## Crystals that contain aluminium, formation energy, estimated Vickers hardness, Poisson's ratio and Debye temperature

Table of formation energy, estimated Vickers hardness, Poisson's ratio and Debye temperature for 9 crystals that contain aluminium. The calculations were done in MACE 0.3.16 with MACE-MPA-0.

```
crystal       structure  formation energy (eV/atom)  estimated Vickers hardness (GPa)  Poisson's ratio  elastic Debye temperature (K)
Al2GaBN4           Pmm2                      −0.938                              17.6           0.2687                         828.27
AlGa2PN2           P3m1                      −0.538                               8.5           0.2747                         489.38
AlGa2AsP2          P3m1                      −0.466                               6.1           0.2895                         383.92
Al2GaAs3             Cm                      −0.443                               5.2           0.3066                         337.41
AlGa2As3             Cc                      −0.398                               5.0           0.3020                         310.55
AlGa5As5P          P3m1                      −0.383                               5.2           0.2949                         317.87
Al2GaInSbAs3         Cm                      −0.304                               4.1           0.3013                         270.33
Al2Ga3InSb6        P3m1                      −0.148                               3.6           0.2897                         230.67
Al2GaIn3Sb6        P31m                      −0.132                               3.2           0.2964                         211.46
```

In most cases the crystal with the higher Debye temperature also has the higher estimated Vickers hardness. On average, the Debye temperature is 237.49 K for the 3 crystals that contain indium and 444.57 K for the others.